### Calculated formation energy, volume per atom and Debye temperature for crystals that contain titanium

The table below lists the formation energy, volume per atom and Debye temperature of 14 crystals that contain titanium, calculated with PET-OMat-S in UPET 0.3.1.

| crystal | structure | formation energy (eV/atom) | volume per atom (Å³) | elastic Debye temperature (K) |
|---|---|---|---|---|
| Hf4Ti3IrSi8 | Pm | -0.694 | 15.892 | 397.6 |
| TiNiWMoGe8 | Pm | -0.087 | 16.288 | 367.1 |
| TiAl2Co4W | P4/mmm | -0.333 | 12.686 | 453.7 |
| TiAl2 | fluorite | 0.223 | 19.902 | 287.9 |
| TiNiRuSi2 | I-4m2 | -0.570 | 14.084 | 430.3 |
| TiMoHN | R3m | -0.736 | 9.342 | 646.1 |
| TiFe | CsCl type | -0.425 | 12.884 | 530.0 |
| Hf3Ti2N5 | Immm | -1.785 | 10.929 | 546.0 |
| SrTiNi2Sb2 | R3m | -0.584 | 21.588 | 303.6 |
| HfTiB2 | P4/mmm | -0.339 | 12.980 | 360.9 |
| TiTaSi | P3_212 | -0.408 | 16.038 | 406.0 |
| TiCoCu | Imma | -0.130 | 12.864 | 411.6 |
| HfTiVN3 | I4mm | -1.530 | 10.235 | 605.1 |
| Ti2Nb3N5 | I4/mmm | -1.267 | 10.527 | 627.7 |

Debye temperature and volume per atom run roughly against each other: the crystals with a higher Debye temperature mostly have a smaller volume per atom. A counterexample is given by TiTaSi and HfTiB2. Although TiTaSi has the higher Debye temperature (406.0 K against 360.9 K), a larger volume per atom is obtained for it (16.038 Å³ against 12.980 Å³).